This table contains calculated values of work function and density of states near the Fermi level for 9 films with (001) faces. The calculations used revPBE and were carried out in GPAW. The crystal structures were relaxed beforehand with PBEsol.

| crystal | crystal structure | film | work function (eV) | DOS within 0.2 eV of the Fermi level (states/eV per atom) |
|---|---|---|---|---|
| HfSi(001) | Pnma | 7.8 Å | 3.92 | 0.77 |
| VO2(001) | P4_2/mnm | 7.0 Å | 4.54 | 0.44 |
| CoP(001) | Pnma | 10.9 Å | 4.95 | 0.39 |
| FeB(001) | Pnma | 4.0 Å | 4.47 | 0.38 |
| Au4Pd(001) | C2/m | 6.0 Å | 4.55 | 0.34 |
| Au(001) | fcc | 16.3 Å | 4.91 | 0.26 |
| Al2Ru2Ge(001) | – | 14 Å, Ge at the surface | 4.29 | 0.26 |
| Li4RhH4(001) | I4/m | 4.0 Å | 2.80 | 0.24 |
| TiC(001) | rock salt | 6.4 Å | 4.29 | 0.19 |

No clear relation between work function and density of states near the Fermi level is seen in this table. Density of states near the Fermi level ranges from 0.19 states/eV per atom for TiC(001) to 0.77 states/eV per atom for HfSi(001).